# Crystals that contain oxygen: band gap and density

Set: 11 crystals that contain oxygen. Quantities: band gap and density. Source: PBE calculations in SIESTA 5.4.2. Mean atomic mass comes from the formula, not from the calculations.

| crystal | structure | band gap (eV) | density (g/cm³) | mean atomic mass (u) |
|---|---|---|---|---|
| GeSn3O8 | P-4m2 | 0.225 | 5.530 | 46.40 |
| BaSrTi2O6 | Imm2 | 2.094 | 5.386 | 41.67 |
| Ag2SiO3 | Cmcm | 0.857 | 5.471 | 48.64 |
| Sr3Zr2HfO9 | P4/mmm | 3.276 | 5.862 | 51.19 |
| MgZn2CdO4 | Amm2 | 0.810 | 4.872 | 41.43 |
| TiRePb2O6 | Fm-3m | 0.000 | 9.688 | 74.45 |
| TiWO4 | Pmmm | 0.000 | 7.380 | 49.28 |
| WO2 | P4_2/mnm | 0.000 | 10.605 | 71.95 |
| BaTaO3 | cubic perovskite | 0.000 | 8.681 | 73.26 |
| Sr4TiNb2PbO12 | P4/mmm | 0.000 | 5.643 | 49.17 |
| TiSi3O8 | R3m | 4.178 | 1.866 | 21.68 |

A higher density usually goes with a smaller band gap in this table. Sr3Zr2HfO9 goes against this. Its density is higher than that of MgZn2CdO4 (5.862 g/cm³ against 4.872 g/cm³). Yet its band gap is larger (3.276 eV against 0.810 eV).